We calculated the densities of states near the Fermi level of 13 crystals of space group P6/mmm. The method was LDA, and the program was FLEUR. The geometries used here come from an earlier relaxation with r2SCAN. The mean atomic mass in the table comes from the formula alone. No calculation was needed for it.

<table>
<tr><th>crystal</th><th>mean atomic mass (u)</th><th>DOS within 0.2 eV of the Fermi level (states/eV per atom)</th></tr>
<tr><td>SrPt6B2</td><td>142</td><td>0.278</td></tr>
<tr><td>LuB2</td><td>66</td><td>0.298</td></tr>
<tr><td>Al3Mo4</td><td>66</td><td>0.561</td></tr>
<tr><td>YPt6B2</td><td>142</td><td>0.292</td></tr>
<tr><td>Ti4Al3</td><td>39</td><td>0.604</td></tr>
<tr><td>LaNi5</td><td>72</td><td>1.206</td></tr>
<tr><td>LaAg2</td><td>118</td><td>0.831</td></tr>
<tr><td>HfB2</td><td>67</td><td>0.101</td></tr>
<tr><td>Zr4Al3</td><td>64</td><td>0.533</td></tr>
<tr><td>LaCu2</td><td>89</td><td>0.632</td></tr>
<tr><td>LiCu5</td><td>54</td><td>0.296</td></tr>
<tr><td>TaB2</td><td>68</td><td>0.328</td></tr>
<tr><td>LaAu2</td><td>178</td><td>0.786</td></tr>
</table>

Knowing the density of states near the Fermi level of a crystal in this table does not help predict its mean atomic mass.